**Crystals that contain oxygen: band gaps**

Listed below are the band gaps of 10 crystals that contain oxygen, as calculated in Quantum ESPRESSO with PBE. Prior to these calculations, the crystal structures were relaxed with PBEsol. The mean atomic mass requires no calculation. It is obtained from the formula of each crystal. Measured band gaps are usually larger than those calculated with PBE.

```
crystal                    mean atomic mass (u)  band gap (eV)
SrNbO3 (cubic perovskite)                 45.70           0.00
Nb2NO (R-3m)                              53.95           0.00
Sr4MgTi3O10 (I4/mmm)                      37.69           0.00
LaFeO3 (Imma)                             48.55           0.00
Cu3AgO2 (R-3m)                            55.08           0.74
K2TaNbO6 (Amm2)                           44.80           2.05
LaAl2BiO6 (P-3m1)                         49.78           2.25
ScAlIn2O6 (P-6m2)                         39.76           2.32
TiSiN2O (Cc)                              23.99           2.57
LaY3O6 (R3)                               50.16           4.31
```

No clear connection between the band gap and the mean atomic mass can be discerned in these data.